Films with (110) faces: work function, density of states near the Fermi level and net spin moment per atom

We list below the work function, density of states near the Fermi level and net spin moment per atom of 14 films with (110) faces. None of these numbers is measured: all come from LDA calculations run in SIESTA 5.4.2. We did not relax the structures with the same method: that step had already been done with PBEsol.

\begin{tabular}{lrrrrr}
\hline
crystal & crystal structure & film & work function (eV) & DOS within 0.2 eV of the Fermi level (states/eV per atom) & net moment per atom (μB) \\
\hline
Ni3Pd(110) & Pmmm & 4.1 Å & 5.4 & 2.040 & 0.6 \\
Fe2NiPt(110) & Pmmm & 4.2 Å & 5.0 & 1.223 & 1.8 \\
AlCo2Rh(110) & Pmmm & 4.2 Å & 4.9 & 1.065 & 0.9 \\
Al2CoRu(110) & P4/mmm & 6.2 Å & 4.9 & 1.056 & 0.1 \\
Fe(110) & bcc & 17.7 Å & 4.9 & 1.052 & 2.2 \\
TiFe2Sn(110) & Heusler & 8.4 Å & 4.3 & 1.029 & 0.3 \\
Mn2AlW(110) & Heusler & 6.2 Å & 4.8 & 0.952 & 0.6 \\
AlFe3(110) & Fm-3m & 8.0 Å & 4.8 & 0.949 & 1.6 \\
FeCo2Ge(110) & Heusler & 4.0 Å & 4.8 & 0.897 & 1.2 \\
AlCo2Cu2(110) & Imm2 & 8.3 Å & 4.9 & 0.802 & 0.5 \\
MnRh2Sn(110) & Heusler & 6.6 Å & 4.6 & 0.741 & 1.1 \\
MnAlNi2(110) & Heusler & 8.1 Å & 4.7 & 0.652 & 1.0 \\
Al2CoAg(110) & P4/mmm & 8.1 Å & 4.7 & 0.496 & 0.0 \\
MnAu4(110) & I4/m & 4.5 Å & 5.1 & 0.318 & 0.9 \\
\hline
\end{tabular}

In this table, the work function and the net spin moment per atom show no clear relation to each other.